Results for crystals with the rock-salt structure: minimum direct gap and mean nearest-neighbour distance

For 8 crystals with the rock-salt structure, we calculated minimum direct gap and mean nearest-neighbour distance with PBEsol+D3(BJ) as implemented in SIESTA, and the results are collected below.

```
crystal  minimum direct gap (eV)  mean nearest-neighbour distance (Å)
ZnO                          2.6                                 2.11
MgTe                         2.4                                 2.93
RbF                          6.0                                 2.76
CaO                          3.9                                 2.37
MgS                          4.0                                 2.57
MgSe                         2.8                                 2.71
KF                           6.4                                 2.61
MgO                          4.7                                 2.10
```

There is no obvious pattern linking the minimum direct gap to the mean nearest-neighbour distance in these results. At one end of the mean nearest-neighbour distance range we find MgTe with 2.93 Å, and at the other end MgO with 2.10 Å. In the series MgO 2.10 Å, MgS 2.57 Å, MgSe 2.71 Å, MgTe 2.93 Å, only one element changes, moving down its group, and the mean nearest-neighbour distance rises at every step.